For 11 crystals of three elements, the band gap, density and effective electron mass were calculated with PBE in VASP. The values are given below. The column of mean atomic mass was obtained from the formula alone.

| crystal | band gap (eV) | mean atomic mass (u) | density (g/cm³) | electron mass (mₑ) |
|---|---|---|---|---|
| LiClO4 (Cmcm) | 5.74 | 18 | 2.289 | 0.84 |
| ScBN2 (Pna2_1) | 1.79 | 21 | 3.737 | 0.99 |
| MoP2O8 (Pnnm) | 1.16 | 26 | 3.095 | 0.88 |
| Ti5SiN8 (F-43m) | 0.42 | 27 | 4.274 | 0.26 |
| Si2SnO6 (C222) | 3.17 | 30 | 3.018 | 0.63 |
| Rb2NiF6 (Fm-3m) | 1.74 | 38 | 3.559 | 3.69 |
| Mg2TeS (Cm) | 1.89 | 52 | 3.066 | 0.24 |
| GaIn2P3 (Cmc2_1) | 0.81 | 65 | 4.448 | 0.06 |
| BiSbO4 (I4_1/a) | 2.21 | 66 | 7.763 | 0.75 |
| MgZnBr4 (Cmmm) | 2.16 | 68 | 4.104 | 0.28 |
| HfPtSi (half-Heusler) | 1.28 | 134 | 11.775 | 1.06 |

The largest effective electron mass in the table is found for Rb2NiF6 (3.69 mₑ), the smallest for GaIn2P3 (0.06 mₑ). In this set, the effective electron mass and the mean atomic mass appear unrelated.